The table below lists the band gap and formation energy of 8 crystals that contain zinc. All values were calculated with PBE in VASP.

| crystal | structure | band gap (eV) | formation energy (eV/atom) |
|---|---|---|---|
| Mg3Zn5O8 | Pm | 1.5 | −1.8800 |
| Zn2Cd3S5 | Cm | 1.3 | −0.6881 |
| Zn2GeO4 | spinel | 1.2 | −1.4859 |
| MgZn3GeO6 | R3m | 0.3 | −1.5498 |
| Zn2SnSbP | P4mm | 0.0 | 0.1111 |
| ZnMo3N | Pm-3m | 0.0 | −0.0870 |
| Mg2Zn2AgAu | P-6m2 | 0.0 | −0.2722 |
| Zn2SnAsP | P4mm | 0.0 | 0.0185 |

The 3 crystals that contain oxygen have a mean band gap of 1.0 eV, while the rest have a mean of 0.3 eV. Comparing any two crystals in the table, the one with the higher formation energy will usually have the smaller band gap. This is a general pattern rather than a rule without exceptions. We can see an exception when we compare Zn2Cd3S5 with MgZn3GeO6. Zn2Cd3S5 has the higher formation energy (−0.6881 eV/atom against −1.5498 eV/atom), and yet its band gap of 1.3 eV is larger than the 0.3 eV of MgZn3GeO6.